## Results on minimum optical phonon frequency, lattice parameter a and longitudinal speed of sound for crystals of space group Pnnm

The table below lists the minimum optical phonon frequency, lattice parameter a and longitudinal speed of sound of 14 crystals of space group Pnnm, as calculated with PET-MAD-S 1.6 in UPET 0.3.1. The mean atomic mass is included for reference. It is obtained from the formula and does not depend on the calculations.

```
crystal  mean atomic mass (u)  min. optical phonon at Γ (cm⁻¹)   a (Å)  longitudinal speed of sound (km/s)
TiMoN2                     43                          -161.60  4.9813                               8.020
VMoN2                      44                          -225.83  4.8680                               8.452
Zn2C                       48                            83.09  4.7298                               5.921
ZrMoN2                     54                            63.41  5.1534                               7.809
NbMoN2                     54                          -206.54  4.9962                               7.972
RuMoN2                     56                          -157.19  4.8810                               6.957
FeSe2                      71                           146.91  4.7827                               5.765
HfMoN2                     76                            69.16  5.1275                               6.813
TaMoN2                     76                          -185.56  4.9610                               6.491
RuAs2                      84                           130.33  5.4518                               6.046
RuSe2                      86                           135.35  4.8896                               5.745
OsAs2                     113                           126.73  5.4343                               5.585
OsSe2                     116                           119.00  4.8894                               5.449
RuBi2                     173                            67.14  6.1997                               3.915
```

In general, the higher the mean atomic mass, the lower the longitudinal speed of sound, with some exceptions. One departure from the trend concerns RuMoN2 and Zn2C. With a mean atomic mass of 56 u, RuMoN2 lies above Zn2C at 48 u, but its longitudinal speed of sound, 6.957 km/s, is higher than that of Zn2C, 5.921 km/s.

Along VMoN2 8.452 km/s, NbMoN2 7.972 km/s, TaMoN2 6.491 km/s, where a single element descends its group, each step brings a decrease in the longitudinal speed of sound. At the upper end of the range, VMoN2 reaches a longitudinal speed of sound of 8.452 km/s. At the lower end stands RuBi2, with 3.915 km/s. Any negative entry in the table of phonon frequencies should be read as an imaginary frequency. Such a value indicates that the structure, as given, is not stable.